**Films with (11-20) faces: calculated density of states near the Fermi level and work function**

All entries in the table below, the density of states near the Fermi level and work function of 13 films with (11-20) faces, are results of calculations with PW91 performed in GPAW 26.7.0. These calculations start from structures previously relaxed with PBEsol.

| crystal | crystal structure | film | DOS within 0.2 eV of the Fermi level (states/eV per atom) | work function (eV) |
|---|---|---|---|---|
| ZrHf(11-20) | WC type | 4.8 Å | 1.3 | 3.3 |
| TiS(11-20) | – | 11 Å, S at the surface | 0.8 | 3.6 |
| Ge4SnC(11-20) | P3m1 | 3.9 Å | 0.7 | 4.5 |
| Ta3W2C5(11-20) | – | 8 Å, W at the surface | 0.6 | 4.6 |
| ZrTiN2(11-20) | P-6m2 | 9.1 Å | 0.5 | 3.6 |
| Ti7S5O2(11-20) | – | 11 Å, O at the surface | 0.5 | 3.1 |
| Sr5Si5Ge3Sn2(11-20) | – | 11 Å, Sn at the surface | 0.5 | 3.4 |
| Sr5Si5Ge3Pb2(11-20) | – | 11 Å, Pb at the surface | 0.4 | 3.3 |
| Sr5Zn2Si5Ge3(11-20) | – | 11 Å, Zn at the surface | 0.4 | 3.3 |
| BaSi2(11-20) | P6/mmm | 8.2 Å | 0.3 | 3.2 |
| WSiC2(11-20) | P6_3mc | 7.7 Å | 0.3 | 4.7 |
| Si2GeC(11-20) | R3m | 7.0 Å | 0.2 | 4.6 |
| MgBC(11-20) | P-6m2 | 7.1 Å | 0.2 | 3.4 |

In this table, the density of states near the Fermi level and the work function show no clear relation to each other. A useful split is between the 6 crystals that contain silicon and the others. The mean density of states near the Fermi level is 0.3 states/eV per atom for the former and 0.7 states/eV per atom for the latter.